## The minimum direct gap and surface energy of films with (110) faces that contain oxygen

The table below lists the minimum direct gap and surface energy of 12 films with (110) faces that contain oxygen, all calculated with LDA in VASP 6.6.1.

```
crystal      crystal structure    film  minimum direct gap (eV)  surface energy (J/m²)
MgZnO2(110)             P4/mmm  10.5 Å                      2.9                    1.0
Si2N2O(110)             Cmc2_1  18.7 Å                      3.9                    2.1
SrO(110)             rock salt   5.4 Å                      1.0                    1.6
TiO2(110)             P4_2/mnm  12.9 Å                      2.0                    0.8
SiO2(110)               rutile   8.8 Å                      3.5                    1.8
NbBO4(110)            I4_1/amd   6.5 Å                      2.9                    1.8
ZrO2(110)             I4_1/amd   5.6 Å                      4.0                    1.7
ZrHfO4(110)             I4_1/a   5.3 Å                      2.8                    2.0
Ta2O5(110)                Cmmm  11.0 Å                      2.8                    0.8
HfO2(110)               rutile  10.1 Å                      2.9                    1.5
CaO(110)             rock salt  13.3 Å                      2.4                    1.8
GaPO4(110)              C222_1   4.8 Å                      4.4                    0.7
```

Knowing the minimum direct gap of a crystal here tells us little about its surface energy.